Calculations with HSE06@PBE, run in GPAW, supplied the minimum direct gaps of the 14 crystals of space group P3m1 that contain arsenic collected in the table below. The geometry of each crystal came from an earlier relaxation with PBEsol, a method other than the one used for the values here. One column stands apart: the mean atomic mass is read off the formula, not obtained from the calculations.

| crystal | minimum direct gap (eV) | mean atomic mass (u) |
|---|---|---|
| AlGa7As8 | 1.31 | 69.7 |
| Ga6AsP5 | 2.12 | 54.0 |
| B3SbAsP | 2.24 | 43.3 |
| MgZnAsF | 1.99 | 45.9 |
| GaAl3As4 | 1.86 | 56.3 |
| Zn2AsI | 1.18 | 83.1 |
| Ca2AsCl | 2.38 | 47.6 |
| Al2SbAs | 0.93 | 62.7 |
| Al4SbAs3 | 1.25 | 56.8 |
| Al2InAs3 | 1.58 | 65.6 |
| Al3SbAs2 | 1.36 | 58.8 |
| In6AsP5 | 1.01 | 76.6 |
| Al6AsP5 | 3.03 | 32.6 |
| Al3Sb2As | 1.06 | 66.6 |

At one end of the range stands Al6AsP5, whose minimum direct gap of 3.03 eV is the largest here. At the other end is Al2SbAs, with 0.93 eV. As a rule, crystals with a larger minimum direct gap here have a lower mean atomic mass, though the pattern is not without exceptions. The comparison between AlGa7As8 and Al2SbAs breaks the pattern. The minimum direct gap is 1.31 eV for AlGa7As8 and 0.93 eV for Al2SbAs, but the mean atomic mass of AlGa7As8, 69.7 u, is higher than the 62.7 u found for Al2SbAs. Going down the group for one element while the rest stays fixed pushes the minimum direct gap downwards without interruption: Al6AsP5 3.03 eV, Ga6AsP5 2.12 eV, In6AsP5 1.01 eV. A mean minimum direct gap of 2.10 eV for the 4 crystals that contain phosphorus stands against 1.49 eV for all the others.